## Minimum direct gaps of crystals of four elements

For 10 crystals of four elements, the table gives minimum direct gaps as calculated with HSEsol in VASP. These calculations use structures previously relaxed with r2SCAN. Unlike the other columns, the mean atomic mass comes from the formula alone.

| crystal | structure | minimum direct gap (eV) | mean atomic mass (u) |
|---|---|---|---|
| NaCNO | R3m | 6.07 | 16.25 |
| Al2SiGeO7 | Cm | 5.58 | 24.24 |
| K2LiSbCl6 | Fm-3m | 4.14 | 41.96 |
| TiCd2SnO6 | R3 | 3.84 | 48.74 |
| TiSnPb2O6 | I4mm | 3.75 | 67.70 |
| Rb2CuSbCl6 | Fm-3m | 2.91 | 56.89 |
| Sc2ZnSnN4 | Pm | 1.99 | 41.25 |
| AlGa3P3N | Pmm2 | 1.35 | 42.88 |
| Zn3Hg3Se2S4 | P3m1 | 1.12 | 90.34 |
| ZnHgTeSe | R3m | 0.49 | 118.14 |

Of all entries, NaCNO has the largest minimum direct gap (6.07 eV) and ZnHgTeSe the smallest (0.49 eV). Crystals with a higher mean atomic mass mostly have a smaller minimum direct gap. TiCd2SnO6 and Sc2ZnSnN4 run against this: TiCd2SnO6 has the higher mean atomic mass (48.74 u against 41.25 u), yet its minimum direct gap is larger (3.84 eV against 1.99 eV). Averaged over the 4 crystals that contain oxygen, the minimum direct gap is 4.81 eV, against 2.00 eV for the others. Calculations of this kind do not show whether all these crystals can be made. Some exist only on paper.